Computed band gaps of selected crystals that contain rubidium

The band gaps of 18 crystals that contain rubidium were obtained from MS2 calculations performed with GPAW and are collected in the table. Prior to these calculations, the structures were relaxed with PBEsol. The mean atomic mass is not a result of the calculations but follows directly from the chemical formula.

| crystal | structure | mean atomic mass (u) | band gap (eV) |
|---|---|---|---|
| Rb2GaAuH6 | Fm-3m | 44.4 | 0.00 |
| Rb3Bi | Fm-3m | 116.3 | 0.45 |
| CsRbSiI5Br | Imm2 | 106.8 | 0.58 |
| RbTlBr4 | P2_1/c | 101.6 | 1.25 |
| RbPbBr3 | cubic perovskite | 106.5 | 1.62 |
| RbAuBr4 | P2_1/c | 100.3 | 1.90 |
| RbBSe3 | P2_1/c | 66.6 | 2.02 |
| CsRbO2 | Imm2 | 62.6 | 2.33 |
| RbInBr4 | P2_1/c | 86.7 | 2.43 |
| Rb2KFeF6 | Fm-3m | 38.0 | 2.50 |
| RbYS2 | R-3m | 59.6 | 2.69 |
| RbAlBr4 | P2_1/c | 72.0 | 3.40 |
| RbZnBr3 | P6_3/mmc | 78.1 | 3.48 |
| RbLuO2 | R-3m | 73.1 | 3.56 |
| RbScO2 | R-3m | 40.6 | 3.76 |
| RbGeCl3 | P2_1/m | 52.9 | 3.91 |
| RbKAl2F8 | Cmmm | 27.5 | 7.65 |
| RbAlF4 | P4/mbm | 31.4 | 7.73 |

The band gap ranges from 0.00 eV for Rb2GaAuH6 to 7.73 eV for RbAlF4. A tendency is observed for the band gap to be smaller where the mean atomic mass is higher. RbInBr4 goes against this: its mean atomic mass is higher than that of Rb2GaAuH6 (86.7 u against 44.4 u), yet its band gap is larger (2.43 eV against 0.00 eV). A further exception is observed for RbZnBr3 and CsRbO2: the mean atomic mass of RbZnBr3 is higher (78.1 u against 62.6 u), but its band gap is larger than that of CsRbO2 (3.48 eV against 2.33 eV). The mean band gap is 6.26 eV for the 3 crystals that contain aluminium and 2.17 eV for those that do not. Such calculations leave open whether all of these crystals can be produced, and some of them exist only on paper.